## Computed effective electron mass, band gap and effective hole mass for crystals that contain boron

Below are the effective electron mass, band gap and effective hole mass of 15 crystals that contain boron. All values were calculated with PBE in VASP 6.6.1.

| crystal | structure | electron mass (mₑ) | band gap (eV) | hole mass (mₑ) |
|---|---|---|---|---|
| Al3B3Bi2SbAs3 | Cm | 0.062 | 0.4 | 0.1 |
| AlGaBSb3 | C222_1 | 0.064 | 0.5 | 0.1 |
| Al6GaBAs8 | P-42m | 0.171 | 0.7 | 0.2 |
| Al5B2As5P2 | R3m | 0.112 | 0.4 | 0.2 |
| B5SbAs2P2 | I-4m2 | 0.346 | 0.4 | 0.3 |
| AlGaBP3 | Pm | 0.482 | 0.9 | 0.3 |
| B2PN | R3m | 0.407 | 0.3 | 0.3 |
| GaBP2 | I2_12_12_1 | 0.288 | 0.9 | 0.3 |
| AlB5P5N | P31m | 0.336 | 0.5 | 0.4 |
| Al4Ga3BN8 | Pm | 0.291 | 3.0 | 0.7 |
| Al3GaB2N6 | P31m | 0.421 | 3.7 | 0.7 |
| AlInB2N4 | R3m | 0.374 | 0.8 | 0.8 |
| In2BN3 | Cmc2_1 | 0.153 | 0.8 | 0.9 |
| Sc3BN4 | Cmc2_1 | 0.728 | 0.8 | 1.1 |
| Sc2Al2BN5 | R3m | 1.778 | 2.2 | 5.8 |

At the top of the range in effective electron mass stood Sc2Al2BN5 with 1.778 mₑ, and at the bottom Al3B3Bi2SbAs3 with 0.062 mₑ. On the whole, the effective electron mass rose with the effective hole mass, though not in every case.

In2BN3 and AlGaBP3 went against this. In2BN3 had the larger effective hole mass, 0.9 mₑ against 0.3 mₑ, but its effective electron mass, 0.153 mₑ, was smaller than the 0.482 mₑ of AlGaBP3. The tendency also failed for Al4Ga3BN8 and B2PN. Here Al4Ga3BN8 was the crystal with the larger effective hole mass, 0.7 mₑ compared with 0.3 mₑ, and still its effective electron mass was smaller than that of B2PN: 0.291 mₑ against 0.407 mₑ.